Table of substitution energy and gap between filled and empty levels for copper-doped crystals that contain silicon

The table lists substitution energy and gap between filled and empty levels for 6 copper-doped crystals that contain silicon. All values were calculated with PBE in Quantum ESPRESSO.

| crystal | crystal structure | defect | substitution energy (eV) | gap between filled and empty levels (eV) |
|---|---|---|---|---|
| Zn2SiSnO6 | R3 | Cu-doped, cell of 40 atoms | 2.426 | 0.000 |
| Zn2SiO4 | I-42d | Cu-doped, cell of 28 atoms | 2.496 | 0.371 |
| RuSi | P2_13 | Cu-doped, cell of 64 atoms | 1.137 | 0.000 |
| MgHfSi2O7 | C2 | Cu-doped, cell of 44 atoms | 5.262 | 0.879 |
| ZrPtSi | Pnma | Cu-doped, cell of 24 atoms | 1.568 | 0.000 |
| Mg4SiGeO8 | Ima2 | Cu-doped, cell of 28 atoms | 5.036 | 0.226 |

The substitution energy of Cu-doped MgHfSi2O7 is 5.262 eV, the highest here. The substitution energy of Cu-doped RuSi is 1.137 eV, the lowest here. A higher substitution energy mostly goes with a larger gap between filled and empty levels in this table. Compare Cu-doped Mg4SiGeO8 with Cu-doped Zn2SiO4. Cu-doped Mg4SiGeO8 has the higher substitution energy (5.036 eV against 2.496 eV), but its gap between filled and empty levels is smaller (0.226 eV against 0.371 eV). All defects are neutral. Energies refer to exchange of atoms with the pure elements.